# Table of calculated minimum direct gaps for crystals of space group I4_1/amd

Calculations with LDA in Quantum ESPRESSO 7.5 were carried out for 6 crystals of space group I4_1/amd. The table gives the resulting minimum direct gaps. All calculations were performed on structures that had been relaxed beforehand with PBE. The mean atomic mass requires no calculation of the crystal, as it is fixed by the chemical formula.

| crystal | mean atomic mass (u) | minimum direct gap (eV) |
|---|---|---|
| SrCu2O2 | 49 | 1.77 |
| BaCu2O2 | 59 | 1.41 |
| CaCrO4 | 26 | 2.18 |
| Cu2PbO2 | 73 | 1.01 |
| ScAgSe2 | 78 | 1.00 |
| CaCu2O2 | 40 | 1.54 |

As a rule, the crystals whose minimum direct gap is larger are those whose mean atomic mass is lower. The tendency is not without exceptions. The tendency does not hold for SrCu2O2 and CaCu2O2: with 1.77 eV the minimum direct gap of SrCu2O2 is larger than the 1.54 eV of CaCu2O2, while the mean atomic mass of SrCu2O2, 49 u, is higher than that of CaCu2O2, 40 u. The minimum direct gap ranges from 1.00 eV for ScAgSe2 to 2.18 eV for CaCrO4.